For 8 crystals that contain ruthenium, the volume per atom and density were computed with PBEsol+D4 using GPAW, and the results are collected in the following table. Unlike the other columns, the mean atomic mass is obtained directly from the composition.

```
crystal             volume per atom (Å³)  density (g/cm³)  mean atomic mass (u)
Ta3Ru (Fm-3m)                       16.2            16.52                   161
TaRu (P4/mmm)                       15.4            15.23                   141
TaRu (CsCl type)                    15.4            15.23                   141
NbRu (CsCl type)                    15.3            10.53                    97
NbRu (Cmmm)                         15.2            10.62                    97
NbRu3 (Cu3Au type)                  14.1            11.67                    99
AlRu (CsCl type)                    13.0             8.16                    64
RuSi (CsCl type)                    12.2             8.78                    65
```

- A broad positive relation between mean atomic mass and volume per atom is observed: a higher mean atomic mass mostly goes with a larger volume per atom.
- A counterexample is NbRu3, whose mean atomic mass (99 u) is higher than that of NbRu (CsCl type) (97 u) but whose volume per atom (14.1 Å³) is smaller than the value for NbRu (CsCl type) (15.3 Å³).
- The volumes per atom range from 12.2 Å³ for RuSi to 16.2 Å³ for Ta3Ru.